This memo covers 6 crystals that contain gallium. Their mean nearest-neighbour distance and formation energy come from PET-MAD-S 1.6 calculations run in UPET and are given in the table that follows.

```
crystal      structure  mean nearest-neighbour distance (Å)  formation energy (eV/atom)
Na6ZnGa2          C2/m                               2.8809                     -0.0476
AlGaInSb3         Imm2                               2.6988                     -0.2316
AlGaIn2As4       P-4m2                               2.5159                     -0.4362
Al2Ga3InAs6       P31m                               2.4687                     -0.4725
GaAlAs2           Ima2                               2.4559                     -0.5294
Al3Ga2As2P3        R3m                               2.3884                     -0.6018
```

The highest formation energy in the table belongs to Na6ZnGa2, and the lowest formation energy belongs to Al3Ga2As2P3. If you order the rows by formation energy, the mean nearest-neighbour distance column comes out in order as well, without a single exception.